We consider here 9 films with (100) faces, whose electron affinity, band gap and ionisation energy were computed with r2SCAN in GPAW 26.7.0 and are listed in the table that follows. Before these calculations, the structures were relaxed using PBEsol.

```
crystal	crystal structure	film	electron affinity (eV)	band gap (eV)	ionisation energy (eV)
Ga2AsCl(100)	Pmn2_1	4.0 Å	4.0	1.5	5.5
Si5Ge(100)	I-4m2	3.9 Å, H-capped	2.9	2.4	5.2
Ga4InAs5(100)	I-4	4.6 Å	4.2	0.7	4.9
HfTiO4(100)	I-4m2	5.8 Å	3.9	3.1	6.9
ZrO2(100)	–	7 Å, O at the surface	2.2	4.0	6.1
Si3Ge(100)	Pmn2_1	11.6 Å, H-capped	3.5	1.2	4.7
Ga2O3(100)	C2/m	11.9 Å	4.5	2.9	7.4
AlGa2AsP2(100)	I-4m2	3.9 Å	3.6	2.1	5.7
NbCrO4(100)	I-4m2	7.7 Å	4.3	1.1	5.5
```

- A larger band gap tends to accompany a higher ionisation energy in this table.
- The tendency does not hold for ZrO2(100) and Ga2O3(100). Although the band gap of ZrO2(100) is larger (4.0 eV as against 2.9 eV), its ionisation energy of 6.1 eV is lower than the 7.4 eV of Ga2O3(100).
- The ionisation energy is highest for Ga2O3(100), with 7.4 eV, and lowest for Si3Ge(100), with 4.7 eV.
- Those crystals that contain oxygen, 4 in number, average 6.5 eV in ionisation energy, whereas the rest average 5.2 eV.